Sulfur vacancies: defect formation energy and outward shift of the neighbours

The table lists defect formation energy and outward shift of the neighbours for 10 sulfur vacancies. All values were calculated with PET-OMat-S in UPET.

| crystal | crystal structure | defect | defect formation energy (eV) | mean outward shift of neighbours (Å) |
|---|---|---|---|---|
| HfS2 | – | S vacancy, sheet, cell of 35 atoms | -0.14 | 0.33 |
| ZnS | R3m | S vacancy (site 4 of 5), cell of 29 atoms | 1.99 | -0.22 |
| Sn2Pb5Se3S4 | Imm2 | S vacancy (site 4 of 4), cell of 27 atoms | 2.12 | -0.03 |
| ReMoS4 | – | S vacancy (next to 1 Mo and 2 Re), sheet, cell of 35 atoms | 1.14 | 0.07 |
| SnSeS | I4_1md | S vacancy, cell of 23 atoms | 1.21 | 0.13 |
| Zr2CS | P6_3/mmc | S vacancy, cell of 31 atoms | 3.90 | 0.01 |
| Cd6Te2SeS3 | P3m1 | S vacancy (site 3 of 3), cell of 35 atoms | 2.44 | 0.04 |
| MgS | P6_3mc | S vacancy (site 2 of 2), cell of 31 atoms | 4.33 | -0.16 |
| Zn2SeS | P3m1 | S vacancy (site 1 of 3), cell of 35 atoms | 3.56 | -0.05 |
| LiGaS2 | Pmn2_1 | S vacancy (next to 1 Ga and 3 Li), cell of 31 atoms | 1.53 | 0.09 |

Outward shift of the neighbours and defect formation energy tend to move in opposite directions. A larger outward shift of the neighbours usually comes with a lower defect formation energy. The tendency does not always hold. For the S vacancy in Zr2CS, the outward shift of the neighbours is larger than for the S vacancy in ZnS (0.01 Å against -0.22 Å), and still its defect formation energy is higher (3.90 eV against 1.99 eV). Of all entries, the S vacancy in HfS2 shows the largest outward shift of the neighbours (0.33 Å) and the S vacancy in ZnS the smallest (-0.22 Å).

The defects are neutral. Their energies refer to atoms exchanged with the pure elements.